The minimum direct gaps in this table come from r2SCAN+D4 calculations in VASP and cover 9 crystals of two elements. All structures come from an earlier relaxation with PBE+D3(BJ). The mean atomic mass is not a calculated result. It follows from the formula.

| crystal | structure | mean atomic mass (u) | minimum direct gap (eV) |
|---|---|---|---|
| CdI2 | P6_3mc | 122 | 2.734 |
| AuBr | I4_1/amd | 138 | 2.118 |
| HgS | P3_221 | 116 | 1.577 |
| Sb2S3 | Pnma | 68 | 1.345 |
| GaSe | P6_3mc | 74 | 1.260 |
| In2Se3 | Pnma | 93 | 1.245 |
| Sb2Se3 | Pnma | 96 | 1.016 |
| As2Se3 | C2/m | 77 | 0.795 |
| Sb2Te3 | Pnma | 125 | 0.570 |

Knowing the minimum direct gap of a crystal here tells you little about its mean atomic mass. Of all entries, CdI2 has the largest minimum direct gap, at 2.734 eV, and Sb2Te3 has the smallest, at 0.570 eV.

Of the entries, 3 contain antimony. Their mean minimum direct gap is 0.977 eV, while the other crystals come to 1.621 eV. In the series Sb2S3 1.345 eV, Sb2Se3 1.016 eV, Sb2Te3 0.570 eV, only one element changes, moving down its group, and the minimum direct gap goes down every time.